This table collects minimum optical phonon frequency, lattice parameter a, elastic constant C44 and transverse speed of sound for 11 crystals with the half-Heusler structure, all obtained from PET-OMat-S calculations in UPET.

```
crystal  min. optical phonon at Γ (cm⁻¹)  a (Å)  C44 (GPa)  transverse speed of sound (km/s)
AlCoCu                               209  5.527       8.59                             0.799
LiCeBi                               107  6.880      18.23                             1.734
LaNiSb                               117  6.618      24.52                             2.294
CdCuSb                                98  6.370      27.42                             1.852
VCoSn                                212  5.804      31.51                             2.422
DyPtBi                               110  6.739      46.44                             1.902
LuPtBi                               113  6.664      48.09                             1.834
HfCoBi                               144  6.197      56.63                             2.346
HfNiPb                               136  6.202      59.23                             2.307
NbFeSb                               205  5.961      70.20                             3.227
HfNiSn                               167  6.103      70.87                             2.739
```

The transverse speed of sound is highest for NbFeSb, at 3.227 km/s, and lowest for AlCoCu, at 0.799 km/s. The transverse speed of sound and the elastic constant C44 tend to rise together. Where the transverse speed of sound is higher, the elastic constant C44 is mostly higher. The tendency does not hold for LaNiSb and LuPtBi. Although LaNiSb has the higher transverse speed of sound, 2.294 km/s against 1.834 km/s, its elastic constant C44 of 24.52 GPa is lower than the 48.09 GPa of LuPtBi. VCoSn also runs against the tendency. Its transverse speed of sound is higher than that of HfNiPb (2.422 km/s against 2.307 km/s), yet its elastic constant C44 is lower than that of HfNiPb (31.51 GPa against 59.23 GPa). With a transverse speed of sound of 2.294 km/s for LaNiSb and 2.307 km/s for HfNiPb, the two are almost equal in transverse speed of sound. Their elastic constant C44, at 24.52 GPa and 59.23 GPa, is not.